## Calculated minimum direct gap and mean nearest-neighbour distance of crystals that contain yttrium

Listed here are the minimum direct gap and mean nearest-neighbour distance of 16 crystals that contain yttrium, each value calculated with SCAN in VASP 6.6.1.

| crystal | minimum direct gap (eV) | mean nearest-neighbour distance (Å) |
|---|---|---|
| YAlAsP (R3m) | 1.974 | 2.48 |
| YScN2 (P4/mmm) | 0.434 | 2.35 |
| LaYO3 (P3m1) | 4.875 | 2.33 |
| LaYF6 (P2/m) | 7.751 | 2.29 |
| YSc3InN5 (Imm2) | 1.115 | 2.27 |
| Y2Sc5InN8 (C222) | 0.890 | 2.26 |
| Y2Sc5GaN8 (C222) | 0.739 | 2.25 |
| LuYO3 (P3m1) | 4.814 | 2.24 |
| YF3 (ReO3 type) | 8.321 | 2.17 |
| La2YTaO7 (Cmmm) | 3.817 | 2.14 |
| YGa3InN5 (Imm2) | 1.218 | 2.14 |
| La2YAlO6 (P-6m2) | 4.153 | 2.11 |
| YAuO2 (P6_3/mmc) | 2.855 | 2.07 |
| YGa2InN4 (I-4) | 1.871 | 2.03 |
| YAlO3 (R32) | 4.915 | 2.00 |
| Y3Al3Ga2N8 (Pm) | 2.296 | 1.96 |

Sorting the crystals by minimum direct gap does not bring their mean nearest-neighbour distance into any recognisable order. Of the crystals listed, YAlAsP has the largest mean nearest-neighbour distance (2.48 Å) and Y3Al3Ga2N8 the smallest mean nearest-neighbour distance (1.96 Å).